Below are maximum atomic spin moment and maximum gap near the Fermi level of 10 point defects in crystals that contain oxygen, all computed with optB88-vdW in VASP 6.6.1. Structural relaxation used a different method, PBEsol.

| crystal | crystal structure | defect | max. spin moment of an atom (μB) | max. gap near the Fermi level (eV) |
|---|---|---|---|---|
| SrAu2O4 | I4_1/a | Sr vacancy, cell of 27 atoms | 0.127 | 1.443 |
| K2TaSbO6 | Fm-3m | N-doped, cell of 40 atoms | 0.451 | 1.878 |
| AlGaIn2O6 | P-6m2 | In vacancy, cell of 29 atoms | 0.294 | 2.079 |
| Zr3GeO8 | Cmmm | Zr vacancy (site 1 of 2), cell of 23 atoms | 0.791 | 2.579 |
| GeO2 | P3_221 | 16.7% Al | 0.229 | 3.058 |
| Zr3HfO8 | Pmm2 | Nb-doped, cell of 24 atoms | 0.796 | 3.391 |
| LaGaO3 | Imma | La vacancy, cell of 29 atoms | 0.388 | 3.539 |
| LiTaO3 | R3c | Li vacancy, cell of 39 atoms | 0.105 | 3.561 |
| SiO2 | P3_121 | 5.56% N | 0.540 | 3.998 |
| ZnBe3O4 | I-42m | Be vacancy (site 2 of 2), +0.5% biaxial strain in the (001) plane, cell of 39 atoms | 0.240 | 4.524 |

Maximum atomic spin moment and maximum gap near the Fermi level are not clearly related in these data. Maximum gap near the Fermi level ranges from 1.443 eV for the Sr vacancy in SrAu2O4 to 4.524 eV for the Be vacancy in ZnBe3O4.